### Films with (11-20) faces: mean nearest-neighbour distance and surface energy

Below are 12 films with (11-20) faces with their mean nearest-neighbour distance and surface energy. The values come from SevenNet-l3i5 calculations run in SevenNet.

```
crystal	crystal structure	film	mean nearest-neighbour distance (Å)	surface energy (J/m²)
Pb4SeS3(11-20)	R-3m	6.4 Å	2.79	0.501
Cu2Pt(11-20)	CdI2 type	4.0 Å	2.49	1.980
ZnHgSe2(11-20)	P3m1	4.1 Å	2.46	0.111
MoP(11-20)	WC type	8.0 Å	2.41	1.722
In4P3N(11-20)	R3m	4.1 Å	2.34	0.391
FeCoSi4(11-20)	R-3m	7.6 Å	2.27	1.705
KYF4(11-20)	R-3m	4.0 Å	2.24	0.284
InAlN2(11-20)	P3m1	6.7 Å	1.92	1.231
ZnAlInO4(11-20)	R3m	4.9 Å	1.91	1.134
ScAlO3(11-20)	R3c	10.1 Å	1.91	1.437
LiNbO3(11-20)	R3c	5.1 Å	1.88	0.747
BN(11-20)	wurtzite	6.4 Å	1.50	2.020
```

Between the surface energy and the mean nearest-neighbour distance, this table shows no clear connection. At one end of the mean nearest-neighbour distance column stands Pb4SeS3(11-20) with 2.79 Å. At the other end stands BN(11-20) with 1.50 Å.